# The density, elastic constant C44, Poisson's ratio and minimum direct gap of crystals that contain oxygen

In this section we look at 15 crystals that contain oxygen, whose density, elastic constant C44, Poisson's ratio and minimum direct gap were calculated with PBEsol in GPAW and are given in the table below.

| crystal | structure | density (g/cm³) | C44 (GPa) | Poisson's ratio | minimum direct gap (eV) |
|---|---|---|---|---|---|
| LuTaO4 | I-4m2 | 8.2 | 8.25 | 0.41 | 2.877 |
| LaLuO3 | P-3m1 | 8.4 | 72.95 | 0.40 | 3.953 |
| ZrCu2WO6 | R-3 | 7.4 | 63.82 | 0.39 | 0.511 |
| TiCO4 | F-43m | 2.1 | 46.53 | 0.39 | 3.815 |
| HfZnO3 | R-3 | 8.4 | 29.45 | 0.38 | 4.180 |
| KAlO2 | Fd-3m | 2.5 | 68.51 | 0.34 | 2.891 |
| Mg4ZrSnO8 | F-43m | 4.5 | 88.54 | 0.31 | 2.635 |
| CsAlO2 | Fd-3m | 4.7 | 75.97 | 0.30 | 4.322 |
| Lu2Zr2O7 | Fd-3m | 7.7 | 83.96 | 0.28 | 2.296 |
| SrZrSeO2 | P4/mmm | 5.2 | 31.36 | 0.26 | 2.216 |
| Ba2YBiO6 | Fm-3m | 7.1 | 62.60 | 0.26 | 2.362 |
| SiPbO3 | cubic perovskite | 9.2 | 204.16 | 0.25 | 3.039 |
| SrCaTi2O6 | Fm-3m | 4.6 | 105.65 | 0.25 | 1.871 |
| BaSnO3 | cubic perovskite | 7.2 | 97.39 | 0.23 | 1.352 |
| CaSiO3 | cubic perovskite | 4.2 | 205.81 | 0.22 | 4.818 |

On the whole, crystals with a higher elastic constant C44 tend to have a lower Poisson's ratio, although the trend is not without exceptions. Looking closely, LaLuO3 and SrZrSeO2 do not fit the pattern. The elastic constant C44 is 72.95 GPa for LaLuO3 and 31.36 GPa for SrZrSeO2, while the Poisson's ratio is 0.40 for LaLuO3 and 0.26 for SrZrSeO2, so the Poisson's ratio of LaLuO3 is higher. The crystals Mg4ZrSnO8 and Ba2YBiO6 also go against the tendency. With 88.54 GPa against 62.60 GPa, Mg4ZrSnO8 has the higher elastic constant C44 of the two, but its Poisson's ratio (0.31) is higher than the 0.26 of Ba2YBiO6. These calculations do not show whether each crystal here can be made, and a few of them exist only on paper.